### Crystals of three elements: minimum direct gaps

The minimum direct gaps shown for these 9 crystals of three elements come from HSE06@PBE calculations run in GPAW. The geometries used here had been relaxed with r2SCAN. No calculation is needed for the mean atomic mass, which the formula fixes.

```
crystal,structure,mean atomic mass (u),minimum direct gap (eV)
Al2BN3,P3m1,18,5.917
SiGeO4,Cmmm,27,5.181
SrSO3,P2_1/m,34,5.974
LaAlO3,R3m,43,5.188
NaSbO2,C2/c,44,2.335
Zr3Sn3N8,R3,53,2.210
CaInBr3,Pnma,79,3.593
Ba2Bi2O5,P2_1/c,86,3.011
Cs3AuTe,P6_3/mmc,145,2.705
```

- Of the crystals listed, SrSO3 has the largest minimum direct gap, at 5.974 eV, and Zr3Sn3N8 the smallest, at 2.210 eV.
- In most cases, a crystal with a larger minimum direct gap has a lower mean atomic mass.
- One exception is CaInBr3. It has a larger minimum direct gap than NaSbO2, 3.593 eV against 2.335 eV, but a higher mean atomic mass, 79 u against 44 u.